Volume per atom and density of crystals of space group P3m1 that contain carbon

These 11 crystals of space group P3m1 that contain carbon are listed with their volume per atom and density, which we calculated with PBEsol in VASP. Mean atomic mass is read off the composition, so it is not a result of the runs.

```
crystal      volume per atom (Å³)  density (g/cm³)  mean atomic mass (u)
MoSi4C5                      10.8            4.115                    27
SiGe2C3                      11.6            4.985                    35
V7GeSnC7                     12.3            5.340                    40
Ti3Nb3Si2C4                  12.2            5.949                    44
ZrNb5CN5                     10.7            8.223                    53
SiPbC2                       14.0            7.685                    65
SiSn4C3                      17.3            6.482                    67
ZrHgCO                       17.0            7.792                    80
WSnC2                        14.3            9.504                    82
BaCd2SeC                     23.1            6.502                    91
Ta4GeSnC4                    15.6           10.224                    96
```

The highest density belongs to Ta4GeSnC4, at 10.224 g/cm³, and the lowest density to MoSi4C5, at 4.115 g/cm³. As the mean atomic mass goes up, the density mostly goes up with it. Take BaCd2SeC and ZrNb5CN5: the mean atomic mass is higher for BaCd2SeC (91 u against 53 u), but the density is lower (6.502 g/cm³ against 8.223 g/cm³). BaCd2SeC is less dense than ZrNb5CN5 despite its heavier atoms because they take up more room, 23.1 Å³ per atom against 10.7 Å³. Density is mean atomic mass divided by volume per atom, so the larger volume explains it. For the 5 crystals that contain silicon, the mean density comes to 5.843 g/cm³. The others average 7.931 g/cm³.